Density and volume per atom of crystals with the rock-salt structure

Below are density and volume per atom of 9 crystals with the rock-salt structure, calculated with PBE+SOC using the unnamed plane-wave code. The mean atomic mass column is taken from the formula, not calculated.

| crystal | density (g/cm³) | volume per atom (Å³) | mean atomic mass (u) |
|---|---|---|---|
| TlF | 8.11 | 22.87 | 111.69 |
| LaB | 5.45 | 22.80 | 74.86 |
| AgBr | 6.25 | 24.94 | 93.89 |
| BaS | 4.24 | 33.21 | 84.70 |
| HfC | 12.60 | 12.55 | 95.25 |
| HfN | 13.62 | 11.74 | 96.25 |
| KI | 3.00 | 45.97 | 83.00 |
| RbH | 2.60 | 27.60 | 43.24 |
| RbCl | 2.67 | 37.57 | 60.46 |

A larger volume per atom usually goes with a lower density. One exception is KI. Its volume per atom is larger than that of RbH (45.97 Å³ vs 27.60 Å³), but its density is higher (3.00 g/cm³ vs 2.60 g/cm³). Density is mean atomic mass over volume per atom. For KI the mass is 83.00 u, for RbH it is 43.24 u, and that difference is large enough to make KI denser despite its larger volume per atom. At 45.97 Å³, the volume per atom of KI is the largest here. The volume per atom of HfN, 11.74 Å³, is the smallest.